The following 9 crystals that contain gallium are listed with their Young's modulus, density of states near the Fermi level, Poisson's ratio and density, as calculated with PBE in the program GPAW 26.7.0.

```
crystal,Young's modulus (GPa),DOS within 0.2 eV of the Fermi level (states/eV per atom),Poisson's ratio,density (g/cm³)
GaFe3 (Cu3Au type),158,0.5,0.3477,7.98
LiMg2Ga (Heusler),52,0.3,0.2826,2.78
MnGaFePt (F-43m),145,0.7,0.3710,11.61
GaNi (CsCl type),116,0.4,0.3765,8.56
YGa2 (P6/mmm),122,0.4,0.2177,5.95
AlGa (R-3m),34,0.4,0.4089,4.56
GaPt3 (Cu3Au type),209,0.7,0.3385,17.78
GaAs (rock salt),59,0.6,0.3669,6.11
Ga2Au (antifluorite),48,0.3,0.3875,9.33
```

Crystals with a higher Young's modulus tend to have a higher density of states near the Fermi level as well. The trend does not hold everywhere. Compared with AlGa, LiMg2Ga has a higher Young's modulus (52 GPa against 34 GPa), but its density of states near the Fermi level is lower (0.3 states/eV per atom against 0.4 states/eV per atom). Likewise, the density of states near the Fermi level of YGa2 is lower than that of GaAs (0.4 states/eV per atom and 0.6 states/eV per atom), even though YGa2 has a higher Young's modulus (122 GPa and 59 GPa). The highest Young's modulus in the table belongs to GaPt3 (209 GPa), the lowest to AlGa (34 GPa).